### Computed longitudinal speed of sound, elastic constant C44 and shear modulus of crystals of three elements

For 16 crystals of three elements we compute the longitudinal speed of sound, elastic constant C44 and shear modulus with PET-OMat-S in UPET. The table gives the values.

```
crystal          structure  longitudinal speed of sound (km/s)  C44 (GPa)  shear modulus (GPa)
KNa2Bi             Heusler                                2.70       12.3                 9.36
AlIn2Sb3             I-4m2                                3.65       27.6                20.26
YRhAs               I4_1md                                4.49       33.8                26.68
TiAlPt2             P4/mmm                                4.51      104.7                61.95
CaGa2H2              P-3m1                                4.61       31.8                31.30
KCdF3     cubic perovskite                                4.64       13.9                21.01
MnFe3Pd4            I4/mmm                                4.91       87.6                60.46
ZnCuS2                P3m1                                4.95       17.8                22.66
Ta6Si2B              P-62m                                5.19      136.3               119.50
LiBeAs              P4/nmm                                5.75       40.1                41.17
CoPdSi               P-62m                                5.84      103.3                74.13
ZrHfN2              P4/mmm                                6.37      102.0               131.67
Ta3Al3C5          P6_3/mmc                                6.44      151.2               127.58
Ga2FeO4             spinel                                6.70      101.6                64.35
VCo2Si2             I4/mmm                                6.71       47.6                61.17
TaNb2C3              P-3m1                                7.24      199.7               165.22
```

The shear modulus and the elastic constant C44 tend to move together: where the shear modulus is higher, the elastic constant C44 is usually higher too. A case that does not fit is the comparison of ZrHfN2 (shear modulus 131.67 GPa, elastic constant C44 102.0 GPa) with TiAlPt2 (shear modulus 61.95 GPa, elastic constant C44 104.7 GPa), where the higher shear modulus is accompanied by a lower elastic constant C44.